The following table contains the maximum atomic spin moment and maximum gap near the Fermi level of 15 point defects in crystals that contain oxygen. These values were obtained by calculation with r2SCAN, run in VASP. Relaxation of the crystal structures had been carried out beforehand with PBEsol.

\begin{tabular}{lrrrr}
\hline
crystal & crystal structure & defect & max. spin moment of an atom (μB) & max. gap near the Fermi level (eV) \\
\hline
GeO2 & rutile & 25\% Fe & 1.72 & 0.43 \\
GeSn3O8 & Immm & Sn vacancy (site 1 of 2), cell of 23 atoms & 0.55 & 1.13 \\
LaCO & C2/m & As-doped, cell of 24 atoms & 0.24 & 1.33 \\
NiO & R-3m & Ni vacancy, cell of 27 atoms & 1.57 & 1.56 \\
YNbO4 & P2/c & Nb vacancy, cell of 23 atoms & 0.81 & 1.85 \\
GeSnO4 & Cmmm & F interstitial, cell of 25 atoms & 0.65 & 1.87 \\
CaTi4P6O24 & R-3 & Ti vacancy (site 1 of 2), cell of 34 atoms & 0.56 & 2.25 \\
ZrO2 & P4\_2/nmc & Ni-doped, cell of 24 atoms & 2.04 & 2.39 \\
Mg2SnO4 & spinel & In-doped, cell of 28 atoms & 0.15 & 2.52 \\
YTaO4 & P2/c & N-doped, cell of 24 atoms & 0.53 & 2.56 \\
MgGeO3 & C2/m & 16.7\% In & 0.51 & 3.02 \\
Al2GaInO6 & R3 & Al vacancy (site 2 of 2), cell of 39 atoms & 0.42 & 3.20 \\
GdTaO4 & C2/c & S-doped, cell of 24 atoms & 6.75 & 3.76 \\
SiO2 & Fddd & Si vacancy, cell of 35 atoms & 0.85 & 4.01 \\
SiGeO4 & C222\_1 & In-doped, cell of 24 atoms & 0.18 & 4.48 \\
\hline
\end{tabular}

No crystal in the table exceeded In-doped SiGeO4 in maximum gap near the Fermi level (4.48 eV), and none fell below GeO2 with 25% Fe (0.43 eV). No clear relation between the maximum gap near the Fermi level and the maximum atomic spin moment was apparent in this table.